For this report, 14 crystals of two elements were studied. Their shear modulus, bulk modulus and isotopically pure lattice thermal conductivity at 300 K, as calculated with PET-MAD-S 1.6 in UPET 0.3.1, are shown in the table.

| crystal | structure | shear modulus (GPa) | bulk modulus (GPa) | lattice thermal conductivity at 300 K, single isotopes (W/(m K)) |
|---|---|---|---|---|
| BaCl2 | fluorite | 12 | 31 | 3.3 |
| GeTe | R3m | 24 | 31 | 4.4 |
| LiF | rock salt | 52 | 70 | 14.3 |
| FeSi | P2_13 | 134 | 216 | 17.4 |
| ZnSe | wurtzite | 28 | 60 | 20.3 |
| ZnTe | wurtzite | 24 | 47 | 25.8 |
| RuAs2 | Pnnm | 116 | 145 | 35.5 |
| GaAs | zinc blende | 41 | 63 | 38.5 |
| ZnS | wurtzite | 33 | 75 | 45.2 |
| Si5Sn | P3m1 | 44 | 76 | 48.2 |
| SiGe | R-3m | 47 | 78 | 67.2 |
| SiO2 | rutile | 222 | 289 | 76.1 |
| SiGe | P-6m2 | 49 | 77 | 97.3 |
| GaN | zinc blende | 110 | 189 | 318.0 |

On the whole, the bulk modulus tends to be higher where the isotopically pure lattice thermal conductivity at 300 K is higher. ZnS and FeSi go against this tendency. ZnS has the higher isotopically pure lattice thermal conductivity at 300 K of the two (45.2 W/(m K) against 17.4 W/(m K)), but its bulk modulus (75 GPa) is lower than that of FeSi (216 GPa). A further exception is ZnTe. Its isotopically pure lattice thermal conductivity at 300 K is higher than that of LiF (25.8 W/(m K) compared with 14.3 W/(m K)), yet its bulk modulus (47 GPa) is lower than that of LiF (70 GPa). Looking at the isotopically pure lattice thermal conductivity at 300 K, the two ends of the range are GaN with 318.0 W/(m K) and BaCl2 with 3.3 W/(m K). The series ZnS 45.2 W/(m K), ZnSe 20.3 W/(m K), ZnTe 25.8 W/(m K) changes only one element, which moves down a group of the periodic table. The isotopically pure lattice thermal conductivity at 300 K does not change in a single direction along it.